Below are the lattice parameter c, elastic constant C11 and shear modulus of 10 crystals of space group R-3m that contain fluorine, all calculated with PBE in Quantum ESPRESSO.

| crystal | c (Å) | C11 (GPa) | shear modulus (GPa) |
|---|---|---|---|
| AgHF2 | 14.079 | 41.0 | 5 |
| LiHF2 | 13.260 | 65.0 | 20 |
| LaOF | 20.375 | 175.4 | 49 |
| KYF4 | 21.123 | 97.4 | 26 |
| LiScF4 | 17.249 | 134.1 | 23 |
| NaHF2 | 13.909 | 42.1 | 11 |
| LiYF4 | 17.940 | 124.5 | 21 |
| NaBiF4 | 19.295 | 102.0 | 23 |
| NaYF4 | 19.230 | 119.5 | 29 |
| ScAgF4 | 19.835 | 105.2 | 18 |

Looking at shear modulus, LaOF comes out highest at 49 GPa and AgHF2 lowest at 5 GPa. There is a tendency for a higher elastic constant C11 to come with a higher shear modulus. Against this, LiYF4 has a higher elastic constant C11 than KYF4 (124.5 GPa against 97.4 GPa), while its shear modulus is lower: 21 GPa against 26 GPa. With one element moving down its group, as in LiYF4 21 GPa, NaYF4 29 GPa, KYF4 26 GPa, the shear modulus changes direction along the way.